Below are 14 crystals that contain bismuth with their density and volume per atom. We computed them with r2SCAN, using GPAW 26.7.0. Unlike the other columns, the mean atomic mass follows directly from the formula.

| crystal | density (g/cm³) | volume per atom (Å³) | mean atomic mass (u) |
|---|---|---|---|
| Si3Bi (Im-3m) | 5.840 | 20.85 | 73.31 |
| Ag2AuBi2 (Cmce) | 11.669 | 23.64 | 166.13 |
| AgBiS2 (R-3m) | 7.094 | 22.29 | 95.24 |
| In2Bi (antifluorite) | 7.065 | 34.36 | 146.21 |
| InAuBi (half-Heusler) | 10.815 | 26.65 | 173.59 |
| NaTi2BiO6 (P4/mmm) | 6.050 | 11.63 | 42.37 |
| ZrCoBi (half-Heusler) | 10.091 | 19.70 | 119.71 |
| AlGaBiAs (Pmm2) | 5.812 | 27.19 | 95.15 |
| NaTi2BiO6 (R3) | 5.959 | 11.81 | 42.37 |
| Cs2AgBiBr6 (Fm-3m) | 4.823 | 36.57 | 106.21 |
| Ba2TaBiO6 (P4/mmm) | 7.946 | 15.90 | 76.06 |
| Mg3Bi (Cu3Au type) | 4.871 | 24.03 | 70.47 |
| LiBiS2 (P4/mmm) | 5.384 | 21.59 | 70.01 |
| TiBiO3 (R-3c) | 8.365 | 12.10 | 60.97 |

A larger volume per atom tends to go with a higher mean atomic mass. The trend fails for Mg3Bi and ZrCoBi. Mg3Bi has the larger volume per atom of the two, 24.03 Å³ against 19.70 Å³. Still, its mean atomic mass is lower, at 70.47 u against 119.71 u.